**Volume per atom, density and formation energy for crystals of three elements**

Calculated values of volume per atom, density and formation energy are reported here for 6 crystals of three elements. They were obtained with GPAW at the PBEsol level.

```
crystal    structure  volume per atom (Å³)  density (g/cm³)  formation energy (eV/atom)
GaAlAs2         P3m1                22.992              4.5                      −0.359
Ge4Se3S5          Cm                20.212              4.7                      −0.228
Pd2SiGe       Pmc2_1                15.219              8.6                      −0.551
NiPd5Ge3        Amm2                14.263             10.5                      −0.542
Pd3Pt3Si2       Pmmm                14.178             14.1                      −0.438
Si5GeC4         Imm2                11.868              3.7                       0.015
```

The values of formation energy span the interval between −0.551 eV/atom, for Pd2SiGe, and 0.015 eV/atom, for Si5GeC4. On the whole, the density tends to be lower where the formation energy is higher. The trend does not hold for Pd3Pt3Si2 and Pd2SiGe. The formation energy is higher for Pd3Pt3Si2 (−0.438 eV/atom) than for Pd2SiGe (−0.551 eV/atom), but the density of Pd3Pt3Si2, 14.1 g/cm³, is higher than the 8.6 g/cm³ of Pd2SiGe. Averaged over the 3 crystals that contain palladium, the formation energy is −0.510 eV/atom. For the other crystals the average is −0.191 eV/atom.